For 13 crystals of four elements, the minimum optical phonon frequency, mean nearest-neighbour distance and density were obtained from vdW-DF-cx calculations in SIESTA and are collected in the following table.

```
crystal    structure  min. optical phonon at Γ (cm⁻¹)  mean nearest-neighbour distance (Å)  density (g/cm³)
ScInSiS         P3m1                             82.8                                 2.58            3.756
ScInGeS         P3m1                             80.0                                 2.60            4.423
ScInCS          P3m1                             75.1                                 2.22            4.070
CdSn2Se2S       P3m1                             61.7                                 2.88            6.014
KNaAl2Te4       I422                             53.3                                 2.88            4.277
Al2CuAgO4      P-6m2                             38.1                                 1.93            5.632
AlGaInSb3       Imm2                             37.4                                 2.72            5.056
MgZn2CdO4       Amm2                             37.1                                 2.00            5.015
CrWSe2S2        P3m1                             32.4                                 2.41            6.957
AlHgSbSe         R3m                             29.7                                 2.57            6.021
AlSiPbH         P3m1                            -26.4                                 2.12            5.868
CdSnPbH2        P3m1                            -48.0                                 2.03            7.756
LiTlSO        P4/nmm                            -91.9                                 2.37            6.563
```

A tendency for the minimum optical phonon frequency to be lower in crystals whose density is higher can be seen in the table. This tendency does not hold for CdSn2Se2S and MgZn2CdO4. Although CdSn2Se2S has the higher density of the two (6.014 g/cm³ against 5.015 g/cm³), its minimum optical phonon frequency, 61.7 cm⁻¹, is higher than that of MgZn2CdO4, 37.1 cm⁻¹. When the crystals are grouped, the 3 that contain scandium show a mean minimum optical phonon frequency of 79.3 cm⁻¹, while the remainder show 12.3 cm⁻¹. Imaginary phonon frequencies are listed in the table as negative values. Their presence indicates that the structure is not stable in this form.